For 11 elemental crystals, the volume per atom and density shown below come from calculations with PBE, run in the unnamed plane-wave code.

| crystal | volume per atom (Å³) | density (g/cm³) |
|---|---|---|
| H (diamond) | 3.4 | 0.5 |
| Mg (P-1) | 23.2 | 1.7 |
| P (C2) | 20.4 | 2.5 |
| P (hcp) | 15.2 | 3.4 |
| P (Pmma) | 14.6 | 3.5 |
| Br (Pm-3m) | 31.4 | 4.2 |
| Br (bcc) | 26.8 | 4.9 |
| Cd (diamond) | 37.3 | 5.0 |
| Hg (P6_222) | 36.3 | 9.2 |
| Tl (I4/mmm) | 31.4 | 10.8 |
| Hf (I4_1/amd) | 23.3 | 12.7 |

Hf tops the list for density with 12.7 g/cm³, while H comes last with 0.5 g/cm³. Where the volume per atom is larger, the density is mostly higher too.

The tendency has exceptions, among them Mg and P (Pmma). Although the volume per atom of Mg is larger, at 23.2 Å³ against 14.6 Å³, its density is lower: 1.7 g/cm³ against 3.5 g/cm³. A crystal's density follows from two numbers: the mean atomic mass and the volume per atom. Dividing the first, in u, by the second, in Å³, and multiplying by 1.6605 yields g/cm³. Take Mg and Hf. Their volumes per atom almost coincide at 23.2 Å³ and 23.3 Å³, but their densities, 1.7 g/cm³ and 12.7 g/cm³, are clearly apart. Calculations with PBE generally overestimate volumes a little, leaving densities a little too low.